Density of states near the Fermi level and Fermi velocity of crystals of space group I4/mmm that contain cobalt

The following table covers 9 crystals of space group I4/mmm that contain cobalt and gives their density of states near the Fermi level and Fermi velocity as calculated with WC in FLEUR. The structures are relaxed with PBEsol first and then used as they are. The mean atomic mass column reflects the formula of each crystal, not a computed value.

| crystal | DOS within 0.2 eV of the Fermi level (states/eV per atom) | mean atomic mass (u) | mean Fermi velocity (×10⁵ m/s) |
|---|---|---|---|
| CoSi2 | 0.350 | 38 | 5.89 |
| Al2Co | 0.468 | 38 | 3.33 |
| CoCu2 | 0.809 | 62 | 3.58 |
| Fe2CoPd | 0.932 | 69 | 3.25 |
| Co3Ni | 1.008 | 59 | 3.09 |
| Fe2CoPt | 1.111 | 91 | 3.01 |
| Co2NiCu | 1.156 | 60 | 2.66 |
| Fe2CoNi | 1.253 | 57 | 2.55 |
| Fe2Co | 1.719 | 57 | 2.49 |

In general, where the Fermi velocity is higher, the density of states near the Fermi level is lower. CoCu2 and Al2Co go the other way. CoCu2 has the higher Fermi velocity, 3.58 ×10⁵ m/s against 3.33 ×10⁵ m/s, and still its density of states near the Fermi level is higher, 0.809 states/eV per atom against 0.468 states/eV per atom.